### Fermi velocity and density of states near the Fermi level of crystals that contain carbon from calculation

Calculations with vdW-DF-cx in VASP 6.6.1 supply the Fermi velocity and density of states near the Fermi level of the 6 crystals that contain carbon gathered in the following table. The structures used here had been relaxed beforehand with PBE. The mean atomic mass in the table is not a result of the calculations but follows from the formula.

| crystal | structure | mean Fermi velocity (×10⁵ m/s) | DOS within 0.2 eV of the Fermi level (states/eV per atom) | mean atomic mass (u) |
|---|---|---|---|---|
| Ta2CN | Imm2 | 3.436 | 0.5 | 96.98 |
| Nb2CN | Imm2 | 3.353 | 0.5 | 52.96 |
| VGaGeC | P3m1 | 2.809 | 0.6 | 51.33 |
| VGaSiC | P3m1 | 2.675 | 0.6 | 40.19 |
| VGaSnC | P3m1 | 2.567 | 0.6 | 62.85 |
| Ti2CN | Imm2 | 2.524 | 0.7 | 30.44 |

Crystals with a higher density of states near the Fermi level mostly have a lower Fermi velocity. Of the crystals listed, Ta2CN has the highest Fermi velocity, 3.436 ×10⁵ m/s, and Ti2CN the lowest, 2.524 ×10⁵ m/s.